The table lists the density, band gap and lattice parameter a of 10 crystals of space group I-42m that contain sulfur, calculated with PBE in GPAW 26.7.0.

| crystal | density (g/cm³) | band gap (eV) | a (Å) |
|---|---|---|---|
| K3PS4 | 1.7 | 2.5 | 6.8257 |
| Li2TiCu2S4 | 3.2 | 1.5 | 5.7018 |
| ScCd2CuS4 | 4.1 | 1.3 | 5.7034 |
| KTaAg2S4 | 4.5 | 1.2 | 6.6246 |
| Ag3PS4 | 4.5 | 0.9 | 5.6965 |
| KAg2SbS4 | 3.9 | 0.5 | 6.7858 |
| Cu2ZnSnS4 | 4.5 | 0.0 | 5.4670 |
| TiAu4S4 | 7.9 | 0.0 | 5.9395 |
| CdCu2SnS4 | 4.6 | 0.0 | 5.6326 |
| CrCu2SnS4 | 4.3 | 0.0 | 5.6654 |

The mean band gap was 0.0 eV for the 3 crystals that contain tin and 1.1 eV for all other entries. The band gap mostly fell as the density rose across the table. KTaAg2S4 and KAg2SbS4 went against this tendency. KTaAg2S4 had the higher density (4.5 g/cm³ against 3.9 g/cm³), yet its band gap (1.2 eV) was larger than that of KAg2SbS4 (0.5 eV). As is usual for PBE, the calculated band gaps were likely smaller than measured ones.